For 16 crystals of three elements I ran rev-vdW-DF2 calculations in VASP. The table shows the resulting density, mean nearest-neighbour distance and formation energy. I didn't compute the mean atomic mass. It is simply worked out from the formula.

| crystal | structure | mean atomic mass (u) | density (g/cm³) | mean nearest-neighbour distance (Å) | formation energy (eV/atom) |
|---|---|---|---|---|---|
| Ga2PCl | P-6m2 | 51 | 2.98 | 2.475 | -0.3184 |
| CaZnBr4 | P2/m | 71 | 4.10 | 2.708 | -1.6595 |
| Mn2PCl | P4mm | 44 | 3.83 | 2.353 | -0.2162 |
| GaBAs2 | P-6m2 | 58 | 4.09 | 2.190 | 0.6699 |
| InCuSi | I4mm | 69 | 6.57 | 2.664 | 0.2661 |
| FePO3 | C2/m | 27 | 3.95 | 1.661 | -1.5110 |
| ReSnSe4 | P2/m | 103 | 7.40 | 2.556 | -0.1809 |
| Ta2AsP | Imm2 | 117 | 11.70 | 2.553 | -0.7411 |
| GeSn4C3 | R3m | 73 | 6.37 | 2.257 | 0.7496 |
| CdCu3S4 | P4mm | 54 | 4.69 | 2.352 | -0.1146 |
| Si3Ge3Sn2 | P3m1 | 67 | 4.46 | 2.501 | 0.1191 |
| ZnPbS2 | R3m | 84 | 5.33 | 2.470 | -0.5891 |
| NbCrSe4 | Pmn2_1 | 77 | 5.97 | 2.515 | -0.6379 |
| In2Pb3S6 | P3m1 | 95 | 5.47 | 2.665 | -0.4642 |
| LaAl3Ag | I4mm | 66 | 5.19 | 2.700 | -0.4664 |
| In3Au5O4 | Cm | 116 | 9.93 | 2.093 | -0.2340 |

Crystals with a higher density mostly have a higher mean atomic mass as well, though not in every case. One case that doesn't fit is InCuSi compared with ZnPbS2. The density of InCuSi is 6.57 g/cm³ and that of ZnPbS2 is 5.33 g/cm³, but the mean atomic mass of InCuSi (69 u) is lower than the 84 u of ZnPbS2. The volume per atom explains it. For ZnPbS2 it is 26.2 Å³, compared with 17.4 Å³ for InCuSi, and that more than makes up for the heavier atoms of ZnPbS2. Of all the entries, Ta2AsP comes out with the highest density (11.70 g/cm³), while the lowest density belongs to Ga2PCl (2.98 g/cm³).